For 7 crystals that contain niobium, the formation energy and density of states near the Fermi level were calculated with LDA in VASP 6.6.1 and collected in the table below. The mean atomic mass was worked out from the formula and was not part of the computed results.

```
crystal            formation energy (eV/atom)  mean atomic mass (u)  DOS within 0.2 eV of the Fermi level (states/eV per atom)
Hf4Nb (P-3m1)                          0.0976                   161                                                        0.9
NbWMo2 (P2/m)                         -0.0610                   117                                                        0.5
Nb2W3Mo2 (C2/m)                       -0.0724                   133                                                        0.5
NbSbS4 (Cmmm)                         -0.5725                    57                                                        0.3
Nb2GaC (P6_3/mmc)                     -0.6106                    67                                                        0.4
NbN (zinc blende)                     -1.0636                    53                                                        0.7
Zr3NbN4 (P-6m2)                       -1.9808                    53                                                        0.4
```

The highest formation energy in the table belonged to Hf4Nb (0.0976 eV/atom), the lowest to Zr3NbN4 (-1.9808 eV/atom). Where the mean atomic mass was higher, the formation energy was mostly higher too. An example that did not follow was Nb2W3Mo2 against NbWMo2. The mean atomic mass was 133 u for Nb2W3Mo2 and 117 u for NbWMo2, yet the formation energy of Nb2W3Mo2 (-0.0724 eV/atom) was lower than that of NbWMo2 (-0.0610 eV/atom).